## Crystals of two elements: volumes per atom

The volumes per atom of 10 crystals of two elements were calculated with optB88-vdW. The program was VASP. The results are in the table. Unlike the other values, the mean atomic mass follows directly from the formula.

| crystal | structure | mean atomic mass (u) | volume per atom (Å³) |
|---|---|---|---|
| HgTe | P3_221 | 164.09 | 32.183 |
| GeO2 | rutile | 34.88 | 9.823 |
| HfS2 | Fd-3m | 80.87 | 22.770 |
| NiCu | R-3m | 61.12 | 11.258 |
| MoSi2 | P6_222 | 50.71 | 13.702 |
| CoSn | P6/mmm | 88.82 | 17.044 |
| CoGe2 | fluorite | 68.06 | 15.242 |
| PdSe2 | P2_1/c | 88.12 | 22.421 |
| HgO | Pnma | 108.29 | 16.909 |
| Ge3Sn | P-4m2 | 84.15 | 27.258 |

There is a trend. A larger volume per atom tends to go with a higher mean atomic mass. The trend has exceptions. One is HfS2. Its volume per atom is 22.770 Å³, above the 16.909 Å³ of HgO. But its mean atomic mass, 80.87 u, is lower than the 108.29 u of HgO. Another exception is Ge3Sn compared with CoSn. Its volume per atom is larger: 27.258 Å³, while CoSn has 17.044 Å³. Still, its mean atomic mass of 84.15 u is lower than the 88.82 u of CoSn. HgTe has the largest volume per atom in the table, 32.183 Å³. The smallest volume per atom belongs to GeO2, with 9.823 Å³.